The bulk modulus and volume per atom of 12 crystals that contain aluminium appear in the table that follows. They come from calculations with PET-OMAD-S, carried out in UPET.

| crystal | bulk modulus (GPa) | volume per atom (Å³) |
|---|---|---|
| Y2Sc4AlN7 (C2/m) | 190 | 11.721 |
| Al3Cu (R-3m) | 85 | 14.692 |
| Sc3AlO (Pm-3m) | 97 | 16.331 |
| Al3AsPN (Imm2) | 100 | 17.081 |
| ScAl2In (P4/mmm) | 77 | 18.528 |
| MgAl2 (cubic Laves) | 64 | 18.558 |
| AlGa4P5 (I-4) | 79 | 20.180 |
| AlTlPt4P3I3 (P3m1) | 60 | 21.220 |
| Al2Ga2SbAs3 (Fmm2) | 61 | 24.231 |
| Al4Sb3As (P3m1) | 54 | 27.500 |
| GaAlSb2 (Ima2) | 48 | 28.831 |
| Al2In4Sb3As3 (Pmm2) | 50 | 29.377 |

The largest volume per atom in the table belongs to Al2In4Sb3As3, at 29.377 Å³, and the smallest to Y2Sc4AlN7, at 11.721 Å³. The bulk modulus and the volume per atom broadly move in opposite directions: the crystals with a higher bulk modulus are, for the most part, those with a smaller volume per atom. Compare Al3AsPN with Al3Cu: Al3AsPN has the higher bulk modulus, 100 GPa as against 85 GPa, and yet its volume per atom (17.081 Å³) is larger than that of Al3Cu (14.692 Å³). Splitting the table, the mean volume per atom is 27.485 Å³ for the 4 crystals that contain antimony and 17.289 Å³ for the remaining ones.